This table collects calculated distance to the site's neighbours, change in volume per atom and maximum gap near the Fermi level for 7 chlorine-doped crystals, obtained with r2SCAN in VASP.

| crystal | crystal structure | defect | mean distance to neighbours (Å) | change in volume (%) | max. gap near the Fermi level (eV) |
|---|---|---|---|---|---|
| In2CdSe4 | P-42m | Cl-doped, cell of 28 atoms | 2.72 | 1.591 | 1.227 |
| LiNbO2 | P6_3/mmc | Cl-doped, cell of 32 atoms | 2.35 | 3.933 | 1.411 |
| MnO | R-3m | Cl-doped, cell of 28 atoms | 2.49 | 4.718 | 1.679 |
| Cs3TaO8 | I-42m | Cl-doped, cell of 24 atoms | 2.45 | 10.048 | 1.948 |
| MgZnTe2 | P-4m2 | Cl-doped, cell of 32 atoms | 2.83 | 0.498 | 1.964 |
| Cs2Al2As2O7 | Imm2 | Cl-doped, cell of 26 atoms | 2.31 | 5.743 | 3.701 |
| ZrO2 | I4_1/amd | Cl-doped, cell of 30 atoms | 2.54 | 2.660 | 4.306 |

The values of distance to the site's neighbours span from 2.83 Å for Cl-doped MgZnTe2 down to 2.31 Å for Cl-doped Cs2Al2As2O7. As a tendency, the distance to the site's neighbours and the change in volume per atom move in opposite directions. Compared with Cl-doped LiNbO2, Cl-doped MnO goes against the tendency. Its distance to the site's neighbours is larger (2.49 Å against 2.35 Å), but its change in volume per atom is larger (4.718 % against 3.933 %).